The table gives maximum shift of a host atom and maximum gap near the Fermi level for 17 point defects in crystals that contain magnesium, calculated with r2SCAN in the unnamed code.

\begin{tabular}{lrrrr}
\hline
crystal & crystal structure & defect & max. shift of a host atom (Å) & max. gap near the Fermi level (eV) \\
\hline
Mg3ZnO4 & Cmmm & Zn vacancy, cell of 31 atoms & 0.118 & 4.292 \\
Mg2ZnCdO4 & P4/mmm & Cd-on-Zn antisite, cell of 32 atoms & 0.120 & 1.014 \\
MgS & rock salt & S interstitial, cell of 33 atoms & 0.964 & 3.114 \\
Mg2ZnO3 & P-3m1 & Mg-on-Zn antisite, cell of 48 atoms & 0.022 & 3.910 \\
MgMnCr4Se8 & F-43m & Cr vacancy, cell of 27 atoms & 0.122 & 0.252 \\
MgZn4O5 & R3m & O vacancy (site 2 of 5), cell of 29 atoms & 0.291 & 1.034 \\
MgAl2O4 & spinel & Mg vacancy, cell of 27 atoms & 0.123 & 4.873 \\
MgBe2As2 & P-3m1 & Be-on-Mg antisite, cell of 45 atoms & 0.121 & 0.852 \\
Mg2Cd3Te3Se2 & Cm & Li interstitial, cell of 31 atoms & 0.247 & 1.552 \\
Mg5Cd2O7 & C2/m & O vacancy (site 3 of 4), cell of 41 atoms & 0.697 & 2.111 \\
MgZn2Te3 & Imm2 & Mg vacancy, cell of 29 atoms & 0.267 & 2.065 \\
MgZnCd2S4 & Pm & Cd-on-Zn antisite, cell of 32 atoms & 0.179 & 2.227 \\
Mg5Zn2O7 & C2/m & O vacancy (next to 5 Mg and 1 Zn), cell of 55 atoms & 0.471 & 2.712 \\
KMgF3 & cubic perovskite & F vacancy, cell of 39 atoms & 0.037 & 5.605 \\
MgZnGe4O10 & Amm2 & Zn-on-Ge antisite (site 2 of 2), cell of 48 atoms & 0.309 & 2.443 \\
MgZnO2 & Pmc2\_1 & Mg vacancy, cell of 31 atoms & 0.542 & 2.533 \\
Ba3MgTaNbO9 & P3m1 & O vacancy (next to 1 Mg and 1 Ta), cell of 29 atoms & 0.124 & 2.629 \\
\hline
\end{tabular}

There is no clear relation between the maximum gap near the Fermi level and the maximum shift of a host atom in this table. The smallest maximum shift of a host atom is that of the Mg-on-Zn antisite in Mg2ZnO3, 0.022 Å. The largest is that of the S interstitial in MgS, 0.964 Å.